**Point defects in crystals that contain yttrium: maximum shift of a host atom and defect formation energy**

This brief covers 8 point defects in crystals that contain yttrium. The maximum shift of a host atom and defect formation energy in the table come from my PBEsol calculations in VASP 6.6.1.

| crystal | crystal structure | defect | max. shift of a host atom (Å) | defect formation energy (eV) |
|---|---|---|---|---|
| Y2ScInN4 | R3m | Sc-on-In antisite, cell of 32 atoms | 0.06 | -4.090 |
| YSc3InN5 | R3m | Y-on-Sc antisite (site 2 of 3), cell of 30 atoms | 0.08 | 0.520 |
| YTaCu2Si4 | P4mm | Cu-on-Ta antisite, cell of 32 atoms | 0.14 | 2.861 |
| YAuSn | P6_3mc | Y-on-Au antisite, cell of 36 atoms | 0.19 | 2.346 |
| Y2HfTiO7 | Cm | Li interstitial, cell of 34 atoms | 0.23 | 0.234 |
| Y2Pd2Pb | P4/mbm | Pd interstitial, cell of 31 atoms | 0.58 | 0.627 |
| YNbNi2Sn2 | R3m | Sn interstitial, cell of 25 atoms | 2.36 | 2.353 |
| NaLiY2Se4 | C2/m | Y interstitial, cell of 33 atoms | 3.61 | -0.654 |

The largest maximum shift of a host atom in the table belongs to the Y interstitial in NaLiY2Se4, at 3.61 Å, and the smallest to the Sc-on-In antisite in Y2ScInN4, at 0.06 Å. Across this table, knowing the maximum shift of a host atom says little about the defect formation energy.

Defect energies are for neutral defects, with atoms exchanged with the pure elements.